## Crystals that contain niobium: density, volume per atom and formation energy

For 15 crystals that contain niobium, the density, volume per atom and formation energy were calculated with PBEsol, using the unnamed plane-wave code, and are given in the following table.

| crystal | density (g/cm³) | volume per atom (Å³) | formation energy (eV/atom) |
|---|---|---|---|
| NbCoAg (Imma) | 9.7 | 14.85 | 0.36 |
| TaNbRuO6 (C2/m) | 7.7 | 11.28 | -2.22 |
| NbGa6W2 (C222) | 10.5 | 15.38 | 0.00 |
| LiNbBr3 (P6_3/mmc) | 3.5 | 31.98 | -0.92 |
| Nb2CrMo3 (R-3m) | 9.1 | 15.94 | 0.09 |
| Hf2Ti5NbSi8 (Pmm2) | 6.2 | 15.25 | -0.56 |
| Zr2NbO6 (P-3m1) | 6.5 | 10.59 | -3.10 |
| NbGaO4 (Cmmm) | 5.8 | 10.89 | -2.36 |
| TaNb2In (P2/m) | 10.5 | 18.95 | 0.22 |
| Ta5Nb3N8 (Amm2) | 12.9 | 10.44 | -1.28 |
| Nb3Co (Pm-3n) | 8.9 | 15.80 | -0.07 |
| NbAl6Mo (Cmmm) | 4.8 | 15.24 | -0.35 |
| NbVO4 (I4_1md) | 5.3 | 10.77 | -2.57 |
| Nb2O5 (P2/m) | 4.6 | 13.74 | -2.69 |
| Nb3C2 (P-3m1) | 7.9 | 12.78 | -0.58 |

The volume per atom ranges from 10.44 Å³ for Ta5Nb3N8 to 31.98 Å³ for LiNbBr3. A larger volume per atom goes, as a rule, with a higher formation energy.

An exception is LiNbBr3 compared with NbCoAg. Although LiNbBr3 has the larger volume per atom, 31.98 Å³ against 14.85 Å³, its formation energy of -0.92 eV/atom is lower than the 0.36 eV/atom of NbCoAg. Of the crystals listed, 5 contain oxygen. Their mean volume per atom is 11.45 Å³, while that of the others is 16.66 Å³.